Computed minimum optical phonon frequency and Young's modulus across crystals of three elements

Listed are 6 crystals of three elements together with their minimum optical phonon frequency and Young's modulus. The numbers come from calculations with MACE-MPA-0, run in MACE 0.3.16.

| crystal | structure | min. optical phonon at Γ (cm⁻¹) | Young's modulus (GPa) |
|---|---|---|---|
| SiGe3Sn2 | P3m1 | 42.9 | 60.4 |
| YMnBi2 | I4/mmm | 24.6 | 60.6 |
| Ga3InSb4 | Cm | 42.7 | 61.4 |
| NiPtSi | P3m1 | 88.8 | 124.8 |
| FeNi2Pt | Pmm2 | 97.0 | 250.6 |
| WMo2Si6 | Immm | 130.7 | 449.4 |

Of all entries, WMo2Si6 has the highest minimum optical phonon frequency (130.7 cm⁻¹) and YMnBi2 has the lowest minimum optical phonon frequency (24.6 cm⁻¹). There is a general tendency for a higher Young's modulus to go with a higher minimum optical phonon frequency. Do not expect it to hold for every pair. YMnBi2 runs against this trend. Its Young's modulus is higher than that of SiGe3Sn2 (60.6 GPa against 60.4 GPa), yet its minimum optical phonon frequency is lower (24.6 cm⁻¹ against 42.9 cm⁻¹).